Crystals that contain boron: band gap, density and formation energy

For 15 crystals that contain boron we calculated the band gap, density and formation energy with PBEsol+D3(BJ), using GPAW, and the results are collected in the following table.

| crystal | structure | band gap (eV) | density (g/cm³) | formation energy (eV/atom) |
|---|---|---|---|---|
| GaBSbP | P3m1 | 0.6 | 5.2 | 0.00 |
| B6P | R-3m | 2.4 | 2.7 | -0.29 |
| B6As | R-3m | 2.6 | 3.7 | -0.17 |
| B3AsP2 | P3m1 | 0.9 | 3.9 | -0.29 |
| AlGa2B3P3N3 | P-62m | 0.0 | 3.3 | -0.14 |
| InBP2 | P-4m2 | 0.0 | 4.6 | 0.05 |
| InBP2 | R3m | 0.0 | 4.5 | 0.15 |
| BP | wurtzite | 0.7 | 3.1 | -0.44 |
| AlGa2B3As3N3 | P-62m | 0.5 | 4.3 | 0.10 |
| B4PN3 | P-6m2 | 0.4 | 2.4 | -0.26 |
| GaBP2 | R3m | 0.1 | 3.8 | -0.11 |
| BP | rock salt | 0.0 | 3.6 | 0.49 |
| BP | NiAs type | 0.0 | 3.5 | 0.63 |
| Al2GaB3As3N3 | P-62m | 0.4 | 3.9 | -0.03 |
| BP | zinc blende | 1.1 | 3.1 | -0.45 |

The formation energy and the band gap mostly move in opposite directions here. The tendency does not hold everywhere. Compare AlGa2B3As3N3 and AlGa2B3P3N3: the formation energy is 0.10 eV/atom for AlGa2B3As3N3 and -0.14 eV/atom for AlGa2B3P3N3, while the band gap is 0.5 eV for AlGa2B3As3N3 and 0.0 eV for AlGa2B3P3N3, so the band gap of AlGa2B3As3N3 is larger. The band gaps here come from PBEsol+D3(BJ), which usually gives smaller values than those measured.